Calculated ionisation energy and band gap of films that contain sulfur

Listed here are 18 films that contain sulfur with their ionisation energy and band gap, calculated at the HSE03 level using VASP 6.6.1. The crystal structures were relaxed beforehand with a different method, PBEsol.

```
crystal,crystal structure,film,ionisation energy (eV),band gap (eV)
Pb2TeS(110),P4/mmm,12.6 Å,4.594,0.82
SnS(010),Pnma,6.0 Å,5.111,0.94
CaS(001),rock salt,8.5 Å,5.307,3.33
Bi2SO2(100),I4/mmm,7.6 Å,5.331,2.26
Pb3SeS2(10-10),P-3m1,7.3 Å,5.389,1.36
CdPbSeS(11-20),R3m,6.1 Å,5.530,2.56
MgHg2SeS2(100),I-4m2,6.3 Å,5.839,1.71
HgS(110),zinc blende,12.5 Å,5.949,1.05
CdHgSeS(11-20),R3m,6.4 Å,5.997,1.81
Zn2TeS(11-20),P3m1,6.1 Å,6.036,2.82
Zn3BeSeS3(11-20),P3m1,9.4 Å,6.284,3.44
TiSnS4(110),Imma,10.0 Å,6.641,1.49
Mg4CdS5(100),I-4m2,8.1 Å,6.678,3.46
CdZnS2(11-20),P3m1,3.9 Å,6.779,3.55
TiS2(110),I-42d,5.7 Å,6.860,1.65
LiAlS2(11-20),P3m1,5.6 Å,6.919,3.74
ThS2(001),Pnma,4.3 Å,7.301,3.87
Na2SO4(010),Fddd,4.9 Å,7.524,5.83
```

The band gap ranges from 0.82 eV for Pb2TeS(110) to 5.83 eV for Na2SO4(010). Where one crystal has a larger band gap than another, its ionisation energy is in most cases higher too. Compared with TiSnS4(110), CaS(001) has a larger band gap, 3.33 eV against 1.49 eV. Its ionisation energy, however, is lower: 5.307 eV for CaS(001) and 6.641 eV for TiSnS4(110). Zn2TeS(11-20) and TiS2(110) also depart from the tendency. Although the band gap of Zn2TeS(11-20) is larger, at 2.82 eV compared with 1.65 eV for TiS2(110), its ionisation energy (6.036 eV) is lower than that of TiS2(110) (6.860 eV).